In the table below, 7 crystals that contain lithium are listed together with their volume per atom and density, which were calculated with SevenNet-0 using SevenNet 0.13.0. The mean atomic mass in the table is not a result of the calculations but follows from the formula.

| crystal | structure | volume per atom (Å³) | mean atomic mass (u) | density (g/cm³) |
|---|---|---|---|---|
| LiHg3 | P6_3/mmc | 23.045 | 152 | 10.966 |
| LiNb | CsCl type | 15.160 | 50 | 5.468 |
| Li3TaTe4O12 | P1 | 14.784 | 45 | 5.078 |
| Na5Li3HfO6 | R3 | 12.227 | 27 | 3.714 |
| Na3LiI4 | Pm-3m | 32.951 | 73 | 3.676 |
| LiGeBO4 | I-4 | 10.361 | 22 | 3.534 |
| Li4CoF7 | F-43m | 12.356 | 18 | 2.460 |

The volume per atom ranges from 10.361 Å³ for LiGeBO4 to 32.951 Å³ for Na3LiI4. Crystals with a higher mean atomic mass mostly have a larger volume per atom as well. An exception is found in LiHg3 and Na3LiI4: LiHg3 has the higher mean atomic mass of the two (152 u against 73 u), yet its volume per atom is smaller than that of Na3LiI4 (23.045 Å³ against 32.951 Å³).